Below are 6 crystals of two elements. Their band gap and shear modulus were calculated with PBE+D3(BJ). The program was GPAW 26.7.0. The mean atomic mass comes from the formula alone. No calculation was needed for it.

| crystal | structure | mean atomic mass (u) | band gap (eV) | shear modulus (GPa) |
|---|---|---|---|---|
| PtAs2 | Pa-3 | 114.97 | 0.2 | 89.83 |
| TaS2 | R3m | 81.69 | 0.0 | 35.57 |
| GaSe | R3m | 74.35 | 0.8 | 19.63 |
| CdSe | P3_221 | 95.69 | 0.5 | 17.69 |
| SnS2 | I-42d | 60.94 | 1.6 | 12.20 |
| RbCl | rock salt | 60.46 | 5.0 | 8.22 |

The shear modulus ranges from 8.22 GPa for RbCl to 89.83 GPa for PtAs2. As a rule, a higher shear modulus goes with a smaller band gap in this table. The tendency does not hold for PtAs2 and TaS2. The shear modulus of PtAs2 is 89.83 GPa, that of TaS2 is 35.57 GPa. The band gap of PtAs2 is 0.2 eV, that of TaS2 is 0.0 eV, so it is larger for PtAs2.